### A table of volume per atom, elastic constant C44 and Poisson's ratio for crystals of four elements

We report the volume per atom, elastic constant C44 and Poisson's ratio of 15 crystals of four elements, calculated at the PBEsol level with VASP.

```
crystal              volume per atom (Å³)  C44 (GPa)  Poisson's ratio
BaNb2PbO6 (Fm-3m)                    13.3         43             0.35
IrRuSiGe (P4mm)                      13.4         34             0.38
Al2BSbAs2 (I-4m2)                    21.5         43             0.28
AlGaAu2O4 (R-3m)                     11.5         31             0.34
Sc2GaInS6 (R3)                       20.3         27             0.35
Zr3Al3Cu2Pd (P-62m)                  16.6         99             0.28
Ga4InSbAs4 (R3m)                     25.0         31             0.27
Al3NiRhRu (P4mm)                     12.7        119             0.26
Ba2LiBrO6 (Fm-3m)                    12.8         68             0.28
TaAl5CuW (P4/mmm)                    14.9        107             0.24
Rb2KAlF6 (Fm-3m)                     16.2         13             0.30
BeAg2GeS4 (I-42m)                    19.2         34             0.34
Cd3HgTe3S (R3m)                      31.7         13             0.35
MgCdSeS (P3m1)                       25.3         14             0.37
YSc2InN4 (I-4m2)                     12.4        135             0.23
```

Among the 4 crystals that contain sulfur, the mean elastic constant C44 is 22 GPa. For all others it is 66 GPa. Where the Poisson's ratio is higher, the elastic constant C44 is usually lower. For IrRuSiGe and Rb2KAlF6, the trend is reversed: 0.38 against 0.30 in Poisson's ratio, but 34 GPa against 13 GPa in elastic constant C44, so the elastic constant C44 of IrRuSiGe is higher. BaNb2PbO6 and Ga4InSbAs4 also deviate from this trend. Although BaNb2PbO6 has the higher Poisson's ratio (0.35 against 0.27 for Ga4InSbAs4), its elastic constant C44 is higher, at 43 GPa compared with 31 GPa.